For 10 crystals with the zinc-blende structure, we collect here the formation energy, elastic constant C11 and lattice parameter a as obtained from SevenNet-0 calculations carried out in SevenNet.

| crystal | formation energy (eV/atom) | C11 (GPa) | a (Å) |
|---|---|---|---|
| SnC | 0.737 | 221 | 5.086 |
| InN | 0.045 | 155 | 5.059 |
| InSb | -0.116 | 51 | 6.635 |
| SiC | -0.282 | 303 | 4.378 |
| GaP | -0.423 | 100 | 5.508 |
| AlAs | -0.497 | 103 | 5.728 |
| GaN | -0.512 | 248 | 4.546 |
| MgTe | -0.902 | 46 | 6.511 |
| CdO | -1.030 | 99 | 5.148 |
| ZnO | -1.465 | 151 | 4.631 |

Crystals with a higher elastic constant C11 tend to have a smaller lattice parameter a. An example of an exception is provided by SnC and ZnO. The elastic constant C11 is higher for SnC (221 GPa) than for ZnO (151 GPa), but the lattice parameter a is larger for SnC, at 5.086 Å against 4.631 Å.